# Calculated change in volume per atom, substitution energy and distance to the site's neighbours for arsenic-doped crystals

Below are the change in volume per atom, substitution energy and distance to the site's neighbours of 15 arsenic-doped crystals. Every value was computed with SevenNet-l3i5 using SevenNet.

| crystal | crystal structure | defect | change in volume (%) | substitution energy (eV) | mean distance to neighbours (Å) |
|---|---|---|---|---|---|
| SrCaO2 | R-3m | As-doped, cell of 28 atoms | 6.09 | 6.257 | 2.798 |
| LaHO | P4/nmm | As-doped, cell of 24 atoms | 5.68 | 5.861 | 2.828 |
| AlGa5N6 | R3 | As-doped, cell of 48 atoms | 3.01 | 3.763 | 2.270 |
| SrCu2S2 | I4/mmm | As-doped, cell of 25 atoms | 1.67 | 0.965 | 2.408 |
| TiTaSi4 | Amm2 | As-doped, cell of 30 atoms | 0.82 | 0.400 | 2.683 |
| Ga2Ag2TeS3 | C2 | As-doped, cell of 32 atoms | 0.71 | 1.124 | 2.470 |
| NaInSe2 | R-3m | As-doped, cell of 28 atoms | 0.53 | 1.453 | 2.945 |
| SiO2 | C2 | As-doped, cell of 24 atoms | 0.51 | 5.758 | 2.314 |
| SiGe3 | R3m | As-doped, cell of 28 atoms | 0.23 | 0.241 | 2.533 |
| PtGe | Pnma | As-doped, cell of 32 atoms | 0.18 | 0.340 | 2.631 |
| Si3Ge2 | C2/m | As-doped, cell of 30 atoms | 0.08 | 0.353 | 2.486 |
| SnS | Pnma | As-doped, cell of 32 atoms | −0.02 | 1.021 | 2.341 |
| Ga2TeS2 | I4_1md | As-doped, cell of 30 atoms | −0.65 | 1.109 | 2.416 |
| SrTiO3 | I4/mcm | As-doped, cell of 40 atoms | −0.84 | 6.539 | 1.868 |
| In5AgSe4S4 | P-42m | As-doped, cell of 28 atoms | −1.06 | 1.241 | 2.622 |

In this set, As-doped SiGe3 has the lowest substitution energy, at 0.241 eV, and As-doped SrTiO3 the highest substitution energy, at 6.539 eV. We see no consistent pattern between the change in volume per atom and the substitution energy among these entries. The 4 crystals that contain oxygen have a mean substitution energy of 6.104 eV, compared with 1.092 eV for the rest.